**Results for crystals that contain cadmium: formation energy, electronic permittivity and volume per atom**

Calculations with r2SCAN in the unnamed plane-wave code provide the formation energy, electronic permittivity and volume per atom of 21 crystals that contain cadmium, which are set out in the table below. Unlike the other columns, the mean atomic mass is not calculated but simply follows from the formula of each crystal.

| crystal | structure | formation energy (eV/atom) | electronic relative permittivity | mean atomic mass (u) | volume per atom (Å³) |
|---|---|---|---|---|---|
| CdSiAsP | I2_12_12_1 | -0.243 | 10.41 | 61.60 | 22.5 |
| Mg3Be2CdTe6 | Cm | -0.728 | 5.97 | 80.75 | 30.0 |
| Ga2CdSe4 | I-4 | -0.750 | 6.55 | 81.11 | 26.1 |
| MgCdTe2 | Pmc2_1 | -0.811 | 5.97 | 97.98 | 34.5 |
| MgCdTe2 | Cm | -0.812 | 6.04 | 97.98 | 34.5 |
| BeCd3Se2S2 | Cmm2 | -0.817 | 5.89 | 71.04 | 23.7 |
| CdS | P6_3mc | -0.825 | 5.48 | 72.23 | 25.4 |
| CdS | wurtzite | -0.828 | 5.40 | 72.23 | 25.4 |
| AlGaCdSe4 | I-4 | -0.863 | 6.08 | 75.00 | 26.1 |
| Be4CdSe2S3 | R3m | -0.966 | 5.40 | 40.26 | 17.5 |
| MgCd3Se2S2 | Cmm2 | -0.979 | 5.36 | 72.95 | 26.4 |
| MgCd3S4 | I-42m | -1.035 | 4.94 | 61.22 | 24.7 |
| MgCdSeS | Pmm2 | -1.173 | 4.86 | 61.94 | 25.7 |
| CaMg2ZnCd2Se6 | Cm | -1.193 | 5.09 | 71.06 | 27.9 |
| MgCdS2 | P3m1 | -1.246 | 4.50 | 50.21 | 24.0 |
| CaMg2ZnCd2S6 | Cm | -1.330 | 4.48 | 47.60 | 24.3 |
| Mg4CdSe2S3 | R3m | -1.419 | 4.27 | 46.38 | 24.6 |
| CaMg2ZnCd2O6 | Cm | -2.090 | 3.77 | 39.57 | 14.1 |
| Ca2CdO3 | P-3m1 | -2.575 | 3.99 | 40.09 | 13.5 |
| HfCdO3 | R-3 | -2.758 | 4.29 | 67.78 | 13.1 |
| CaCdSi2O6 | C2/c | -2.799 | 3.04 | 30.47 | 12.2 |

- Within this set, CdSiAsP has the highest electronic permittivity, at 10.41, whereas CaCdSi2O6 has the lowest electronic permittivity, at 3.04.
- Looking across the table, the formation energy is mostly higher where the electronic permittivity is higher, even if this does not hold for every pair of crystals.
- The comparison between AlGaCdSe4 and BeCd3Se2S2 does not fit this picture. The electronic permittivity of AlGaCdSe4 is 6.08, higher than the 5.89 of BeCd3Se2S2, but the formation energy of AlGaCdSe4 is lower, at -0.863 eV/atom compared with -0.817 eV/atom.
- Likewise, HfCdO3 has a higher electronic permittivity than CaMg2ZnCd2O6, with 4.29 as opposed to 3.77, but its formation energy is lower: -2.758 eV/atom for HfCdO3 and -2.090 eV/atom for CaMg2ZnCd2O6.
- Although the electronic permittivity of Mg4CdSe2S3 (4.27) is almost identical to that of HfCdO3 (4.29), the two differ markedly in formation energy, with -1.419 eV/atom against -2.758 eV/atom.
- Taken as a group, the 4 crystals that contain oxygen show a mean electronic permittivity of 3.77, compared with 5.69 for the others.